## Crystals of the WC type: lattice parameter a and basal-plane product of resistivity and mean free path

For 13 crystals of the WC type we calculated the lattice parameter a and basal-plane product of resistivity and mean free path with PBEsol, using GPAW 26.7.0, and the results are collected in the following table.

| crystal | a (Å) | basal-plane product of resistivity and mean free path (×10⁻¹⁶ Ω m²) |
|---|---|---|
| FeRu | 2.602 | 4.932 |
| PtRu | 2.736 | 5.175 |
| NiPt | 2.686 | 5.306 |
| RuOs | 2.707 | 5.746 |
| TaC | 3.024 | 5.956 |
| CuPt | 2.692 | 6.770 |
| AgPt | 2.761 | 7.218 |
| WP | 3.214 | 11.886 |
| ZrTi | 3.053 | 14.010 |
| WSi | 3.108 | 21.095 |
| WC | 2.898 | 23.614 |
| WGe | 3.170 | 27.648 |
| NbN | 2.929 | 50.207 |

- The basal-plane product of resistivity and mean free path and the lattice parameter a mostly rise together here.
- Not every pair fits. NbN has a basal-plane product of resistivity and mean free path of 50.207 ×10⁻¹⁶ Ω m² and WP one of 11.886 ×10⁻¹⁶ Ω m², so the basal-plane product of resistivity and mean free path of NbN is larger, but the lattice parameter a of NbN is smaller: 2.929 Å, compared with 3.214 Å for WP.
- The series WC 2.898 Å, WSi 3.108 Å, WGe 3.170 Å swaps one element for the next one down its group, and each step raises the lattice parameter a.